Below are bulk modulus and mean nearest-neighbour distance of 12 crystals of space group C2/m. The values come from r2SCAN+D3(BJ) calculations run in the unnamed plane-wave code.

| crystal | bulk modulus (GPa) | mean nearest-neighbour distance (Å) |
|---|---|---|
| CaMgH4O4 | 49.6 | 1.2101 |
| SbAsTe3 | 30.7 | 2.8951 |
| AsPTe3 | 35.5 | 2.7735 |
| NbMoS4 | 56.4 | 2.4184 |
| BiAsTe3 | 29.6 | 2.9064 |
| Sc4AlGaN6 | 225.4 | 2.1325 |
| Al2Ga3InN6 | 244.5 | 2.0403 |
| P2Te3 | 36.4 | 2.7538 |
| HfPtS4 | 37.5 | 2.4380 |
| TiSn2Te2S4 | 26.1 | 2.5786 |
| MgCdCl4 | 23.0 | 2.5339 |
| CdHgCl4 | 22.3 | 2.6487 |

At the top of the bulk modulus range is Al2Ga3InN6 with 244.5 GPa. At the bottom is CdHgCl4 with 22.3 GPa. A larger mean nearest-neighbour distance generally goes with a lower bulk modulus, though not in every case. An exception: AsPTe3 has a larger mean nearest-neighbour distance than MgCdCl4 (2.7735 Å, 2.5339 Å), while its bulk modulus of 35.5 GPa is higher than the 23.0 GPa of MgCdCl4.